**Distance to the site's neighbours and change in volume per atom for a set of fluorine-doped crystals**

Below are distance to the site's neighbours and change in volume per atom of 12 fluorine-doped crystals. They come from SevenNet-0 calculations run in SevenNet 0.13.0.

```
crystal   crystal structure                                                              defect  mean distance to neighbours (Å)  change in volume (%)
Zr2Ta5C7               R-3m                                           F-doped, cell of 42 atoms                             2.51                 1.046
Hf4BC3                Pm-3m                                           F-doped, cell of 32 atoms                             2.38                -0.415
Zr3O                 P6_322                                           F-doped, cell of 24 atoms                             2.30                -0.160
ZrO2                 Pca2_1                                           F-doped, cell of 24 atoms                             2.28                 1.233
NbAlO4                 Cmmm                                           F-doped, cell of 24 atoms                             2.21                 0.887
LiCrO2                 C2/m                                           F-doped, cell of 32 atoms                             2.19                 1.054
MgZnW2O8                 P2                                           F-doped, cell of 24 atoms                             2.19                 0.970
AlGaO3                  R32                                           F-doped, cell of 40 atoms                             2.10                 0.885
ZnBe3O4                Amm2                                           F-doped, cell of 32 atoms                             2.09                 2.482
WO3                  P4/nmm  F-doped, −0.8% biaxial strain in the (001) plane, cell of 32 atoms                             2.03                -0.165
TiO2                 C222_1                                           F-doped, cell of 36 atoms                             1.96                 0.518
Nb2O5                  Pbam                                           F-doped, cell of 28 atoms                             1.93                -4.068
```

Knowing the distance to the site's neighbours of a crystal here says little about its change in volume per atom.